# A computational survey of minimum direct gaps in crystals that contain oxygen

Calculated values of the minimum direct gaps are presented for 7 crystals that contain oxygen. The calculations were carried out with the unnamed plane-wave code at the HSE03 level. The crystal structures had previously been relaxed with r2SCAN. The mean atomic mass listed in the table is obtained from the composition alone and not from the calculations.

```
crystal           structure  minimum direct gap (eV)  mean atomic mass (u)
Hf2Pb3O7             I4/mmm                     2.86                 90.88
HfPbO3     cubic perovskite                     3.31                 86.74
HfSnO3     cubic perovskite                     2.49                 69.04
Ba2ZrHfO6            P4/mmm                     4.78                 64.04
HfGeO3     cubic perovskite                     2.67                 59.82
Ba3Zr2O7             I4/mmm                     4.60                 58.87
Sr2NbInO6            P4/mmm                     2.93                 47.90
```

The minimum direct gap and the mean atomic mass do not appear to be related in any systematic way here.